# Table of mean nearest-neighbour distance and surface energy for films with (110) faces that contain gold

Here are 12 films with (110) faces that contain gold with their mean nearest-neighbour distance and surface energy. The values were calculated with MACE-MPA-0, using MACE 0.3.16.

```
crystal,crystal structure,film,mean nearest-neighbour distance (Å),surface energy (J/m²)
AuW(110),CsCl type,13.6 Å,2.73,-0.1
Mg2CdAu(110),Heusler,4.7 Å,2.87,0.6
Ni2AuIr(110),Pmmm,4.3 Å,2.54,1.5
AgAu(110),P4/mmm,4.1 Å,2.89,0.8
InAu3Sb2(110),I4/mmm,11.2 Å,2.81,0.3
Li3Au(110),Fm-3m,8.8 Å,2.69,0.5
YAuPb(110),half-Heusler,11.9 Å,2.92,0.9
ZrMnInAu(110),P4mm,7.4 Å,2.82,1.0
MnAlAu2(110),Heusler,4.4 Å,2.74,0.8
RbAu(110),CsCl type,11.9 Å,3.52,0.2
Au(110),bcc,7.0 Å,2.87,0.7
In4Au(110),Ccce,8.6 Å,2.82,0.5
```

The surface energy is highest for Ni2AuIr(110) (1.5 J/m²) and lowest for AuW(110) (-0.1 J/m²). Knowing the mean nearest-neighbour distance of a crystal here tells you little about its surface energy. A similar mean nearest-neighbour distance does not guarantee a similar surface energy. InAu3Sb2(110) and ZrMnInAu(110) sit at 2.81 Å and 2.82 Å, yet their surface energy values are 0.3 J/m² and 1.0 J/m².